**Table of change in volume per atom and distance to the site's neighbours for point defects in crystals that contain hafnium**

The table lists change in volume per atom and distance to the site's neighbours for 11 point defects in crystals that contain hafnium. All values were calculated with MACE-MPA-0 in MACE.

| crystal | crystal structure | defect | change in volume (%) | mean distance to neighbours (Å) |
|---|---|---|---|---|
| Hf5CN4 | Immm | 12.5% Cl | 4.579 | 2.5083 |
| ZrHfGe2O8 | I-4 | Cl-doped, cell of 24 atoms | 4.391 | 2.2883 |
| HfTiN | Cmmm | 25% Pb | 2.842 | 2.5634 |
| Hf2CN | P4/mmm | Cl-doped, cell of 32 atoms | 2.662 | 2.4677 |
| Hf3Ge3N8 | R3 | 12.5% C | 1.846 | 2.0547 |
| ZrHfTiN3 | Imm2 | O-doped, cell of 30 atoms | 0.447 | 2.3518 |
| ZrHf2TiSi8 | Pm | Ga-doped, cell of 24 atoms | 0.407 | 2.7205 |
| Hf2Pd | I4/mmm | 10% Zr | 0.277 | 3.1602 |
| ZrHfNbN3 | Imm2 | 20% Ta | 0.037 | 2.2184 |
| Hf5Ga3 | P6_3/mcm | 16.7% Ge | -0.395 | 2.9465 |
| HfSi7C8 | Pm | 6.25% N | -0.663 | 1.9692 |

At 4.579 %, Hf5CN4 with 12.5% Cl has the largest change in volume per atom in the table. At the other end stands HfSi7C8 with 6.25% N, with -0.663 %. Sorting the table by the distance to the site's neighbours does not bring the changes in volume per atom into any clear order.